# Computed maximum atomic spin moment, degree of spin polarisation near the Fermi level and density of states near the Fermi level, crystals of two elements

The data set covers 6 crystals of two elements. Their maximum atomic spin moment, degree of spin polarisation near the Fermi level and density of states near the Fermi level are computed values, from LDA calculations run in Quantum ESPRESSO 7.5. Geometry relaxation was done separately with r2SCAN, and the resulting structures were used as they stood. Mean atomic mass depends only on the formula, so it is listed as given rather than computed.

| crystal | structure | max. spin moment of an atom (μB) | degree of spin polarisation (%) | mean atomic mass (u) | DOS within 0.2 eV of the Fermi level (states/eV per atom) |
|---|---|---|---|---|---|
| MoO2 | rutile | 0.753 | 30.96 | 43 | 0.95 |
| FeCo3 | Cu3Au type | 2.542 | 66.62 | 58 | 1.10 |
| FeTe | NiAs type | 2.281 | 49.17 | 92 | 1.18 |
| Fe2O3 | R-3c | 2.855 | 26.74 | 32 | 1.30 |
| CoO | rock salt | 2.441 | 75.79 | 37 | 1.90 |
| CoRu | CsCl type | 1.490 | 46.75 | 80 | 2.10 |

No consistent link between density of states near the Fermi level and degree of spin polarisation near the Fermi level is apparent in these data. The mean density of states near the Fermi level is 1.70 states/eV per atom for the 3 crystals that contain cobalt and 1.14 states/eV per atom for those that do not.